The following table contains calculated values of the formation energy, mean nearest-neighbour distance and net spin moment per atom for 7 crystals that contain barium. The calculations were carried out in VASP with PBEsol. No statement on whether all of these crystals can be made follows from calculations of this kind, and some of them exist only on paper.

```json
[
  {"crystal": "BaMn2Al2 (I4/mmm)", "formation energy (eV/atom)": 0.252, "mean nearest-neighbour distance (Å)": 2.744, "net moment per atom (μB)": 0.000},
  {"crystal": "Ba2CoAgAs2 (Pmm2)", "formation energy (eV/atom)": -0.608, "mean nearest-neighbour distance (Å)": 2.716, "net moment per atom (μB)": 0.200},
  {"crystal": "BaGdSi4 (Immm)", "formation energy (eV/atom)": -0.453, "mean nearest-neighbour distance (Å)": 2.645, "net moment per atom (μB)": 1.145},
  {"crystal": "BaMnS3 (P6_3/mmc)", "formation energy (eV/atom)": -1.257, "mean nearest-neighbour distance (Å)": 2.508, "net moment per atom (μB)": 0.590},
  {"crystal": "Ba2MnZnO4 (P4/mmm)", "formation energy (eV/atom)": -2.001, "mean nearest-neighbour distance (Å)": 2.106, "net moment per atom (μB)": 0.000},
  {"crystal": "BaSrMn2O6 (P4/mmm)", "formation energy (eV/atom)": -2.291, "mean nearest-neighbour distance (Å)": 2.069, "net moment per atom (μB)": 0.600},
  {"crystal": "BaFe2O4 (P6_322)", "formation energy (eV/atom)": -1.881, "mean nearest-neighbour distance (Å)": 1.964, "net moment per atom (μB)": 0.000}
]
```

The mean nearest-neighbour distance and the net spin moment per atom do not appear to be related in any clear way here.